Computed maximum atomic spin moment and surface energy for films that contain nickel

You'll find 16 films that contain nickel listed below together with their maximum atomic spin moment and surface energy, each calculated with PBE using SIESTA.

\begin{tabular}{lrrrr}
\hline
crystal & crystal structure & film & max. spin moment of an atom (μB) & surface energy (J/m²) \\
\hline
MnGaNi2(100) & I4/mmm & 5.7 Å & 4.1 & 2.03 \\
Fe2NiO3(001) & I4/mmm & 6.5 Å & 3.7 & 0.57 \\
MnNi2Ge2(001) & Cmcm & 14.9 Å & 3.4 & 0.99 \\
FeNiPt(100) & Imm2 & 4.0 Å & 3.2 & 2.33 \\
Fe4CoNi2(0001) & R-3m & 5.7 Å & 3.2 & 2.46 \\
FeNi3(100) & Pmmn & 4.1 Å & 3.1 & 2.40 \\
Fe2CoNi(110) & P4/mmm & 6.1 Å & 3.0 & 2.31 \\
FeNi(001) & P2/m & 6.2 Å & 2.9 & 2.25 \\
Fe5Ni(010) & Cmmm & 18.1 Å & 2.9 & 2.75 \\
Fe3Ni(111) & Cu3Au type & 8.3 Å & 2.8 & 2.37 \\
FeNi2(001) & I4/mmm & 21.2 Å & 2.7 & 2.37 \\
ZnAl3FeNi3(110) & P4mm & 10.3 Å & 2.2 & 1.89 \\
CoNiCuIr(110) & Pmm2 & 8.5 Å & 1.8 & 2.25 \\
Ni5Pd(100) & C2/m & 12.4 Å & 0.8 & 2.40 \\
NiAg(11-20) & WC type & 5.5 Å & 0.6 & 1.40 \\
VNiSi(110) & half-Heusler & 7.8 Å & 0.6 & 2.09 \\
\hline
\end{tabular}

Split the table into the 10 crystals that contain iron and the rest, and the mean maximum atomic spin moment is 3.0 μB in the first group and 1.9 μB in the second. The maximum atomic spin moment and the surface energy seem to vary quite independently of each other in these crystals.